### Table of heat capacity at 300 K and Young's modulus for crystals that contain potassium

This table records the heat capacity at 300 K and Young's modulus calculated for 11 crystals that contain potassium. UPET 0.3.1 was used with PET-OMAD-S throughout.

```
crystal	isobaric heat capacity at 300 K (J/(K·mol of atoms))	Young's modulus (GPa)
K2AuSb (Cmcm)	26.40	20.9
K4Br3Cl (Pm-3m)	26.08	21.2
CsK2La3S6 (C2/m)	25.14	48.8
KNa7Se4 (P-43m)	25.03	29.4
K5Na3S4 (P-43m)	24.95	23.1
KLiTe (P4/nmm)	24.63	30.1
K4Li4TeS3 (I4mm)	23.72	39.1
K4Li4SeS3 (I4mm)	23.52	43.0
KLaO2 (R-3m)	23.25	169.1
K2MgZnF6 (Fm-3m)	22.63	101.3
K2HF (P4/mmm)	21.88	34.1
```

Crystals with a higher Young's modulus mostly had a lower heat capacity at 300 K. CsK2La3S6 and KLiTe went against this. With a Young's modulus of 48.8 GPa, CsK2La3S6 exceeded KLiTe, at 30.1 GPa, yet the heat capacity at 300 K of CsK2La3S6 was 25.14 J/(K·mol of atoms) and thus higher than the 24.63 J/(K·mol of atoms) of KLiTe.

Another exception concerned K4Li4SeS3 and K2HF. Although K4Li4SeS3 had the higher Young's modulus, at 43.0 GPa against 34.1 GPa, its heat capacity at 300 K was higher, at 23.52 J/(K·mol of atoms) against 21.88 J/(K·mol of atoms) for K2HF. Of the crystals in the table, K2AuSb had the highest heat capacity at 300 K, at 26.40 J/(K·mol of atoms), and K2HF the lowest, at 21.88 J/(K·mol of atoms).